**Calculated electron affinity and band gap across films that contain fluorine**

Using PBE in VASP 6.6.1, we calculated the electron affinity and band gap of 9 films that contain fluorine, and the results are listed below. The structures used here had been relaxed beforehand with a different method, PBEsol.

```
crystal,crystal structure,film,electron affinity (eV),band gap (eV)
Si2Ge2F(010),–,"13 Å, H-capped, F at the surface",6.394,0.34
FeF2(001),rutile,5.6 Å,4.370,0.17
K2AgF3(110),–,"11 Å, Ag at the surface",4.284,2.01
AgHF2(11-20),R-3m,7.4 Å,4.068,1.90
Mg3H2Cl2F2(100),–,"7 Å, F at the surface",1.981,4.71
Li3Al3H2F10(110),–,"9 Å, H at the surface",1.882,5.71
SrF2(311),fluorite,10.4 Å,1.510,5.37
SrCaF4(110),–,"8 Å, Ca at the surface",1.230,5.62
CaHF(110),half-Heusler,7.6 Å,0.979,3.95
```

There is a general tendency for the band gap to be smaller in crystals whose electron affinity is larger. Exceptions exist. For Li3Al3H2F10(110), the electron affinity is 1.882 eV and the band gap 5.71 eV, for CaHF(110) they are 0.979 eV and 3.95 eV, so the electron affinity of Li3Al3H2F10(110) is larger while its band gap is larger. The table spans electron affinity values from 0.979 eV for CaHF(110) up to 6.394 eV for Si2Ge2F(010).